**Molybdenum vacancies in crystals that contain molybdenum compared by outward shift of the neighbours and maximum shift of a host atom**

We ran r2SCAN calculations in the unnamed plane-wave code for 12 molybdenum vacancies in crystals that contain molybdenum, and the table gives their outward shift of the neighbours and maximum shift of a host atom.

```
crystal    crystal structure                                      defect  mean outward shift of neighbours (Å)  max. shift of a host atom (Å)
Al3Ru4Mo              I4/mmm                Mo vacancy, cell of 31 atoms                                -0.041                           0.09
Nb3Mo13                Pm-3m  Mo vacancy (site 4 of 4), cell of 31 atoms                                -0.034                           0.09
LaMo6S8                  R-3                Mo vacancy, cell of 29 atoms                                -0.024                           0.11
BaMo6S8                  R-3                Mo vacancy, cell of 29 atoms                                -0.014                           0.15
Mo                       bcc                Mo vacancy, cell of 31 atoms                                -0.010                           0.03
Al2WMo5                P-4m2  Mo vacancy (site 1 of 2), cell of 31 atoms                                -0.009                           0.08
MoN                   P6_3mc  Mo vacancy (site 2 of 2), cell of 31 atoms                                 0.004                           0.13
TaW2Mo2N5              P-6m2                Mo vacancy, cell of 39 atoms                                 0.031                           0.13
VMoN2               P6_3/mmc                Mo vacancy, cell of 31 atoms                                 0.040                           0.17
MoC                  WC type                Mo vacancy, cell of 35 atoms                                 0.109                           0.13
TaMoC2                 P-6m2                Mo vacancy, cell of 35 atoms                                 0.176                           0.20
TiMo2SiC4               P3m1  Mo vacancy (site 3 of 4), cell of 47 atoms                                 0.245                           0.31
```

No crystal here exceeds the maximum shift of a host atom of the Mo vacancy in TiMo2SiC4, which is 0.31 Å, and none falls below that of the Mo vacancy in Mo, which is 0.03 Å. There is a tendency for the outward shift of the neighbours to be larger in crystals whose maximum shift of a host atom is larger.

An exception appears with the Mo vacancy in LaMo6S8 (maximum shift of a host atom 0.11 Å, outward shift of the neighbours -0.024 Å) and the Mo vacancy in Al2WMo5 (maximum shift of a host atom 0.08 Å, outward shift of the neighbours -0.009 Å): the crystal with the larger maximum shift of a host atom, the Mo vacancy in LaMo6S8, has the smaller outward shift of the neighbours. The Mo vacancy in Al3Ru4Mo and the Mo vacancy in Mo also go against the tendency. The maximum shift of a host atom of the Mo vacancy in Al3Ru4Mo is larger, at 0.09 Å compared with 0.03 Å for the Mo vacancy in Mo, but its outward shift of the neighbours is smaller, with -0.041 Å against -0.010 Å.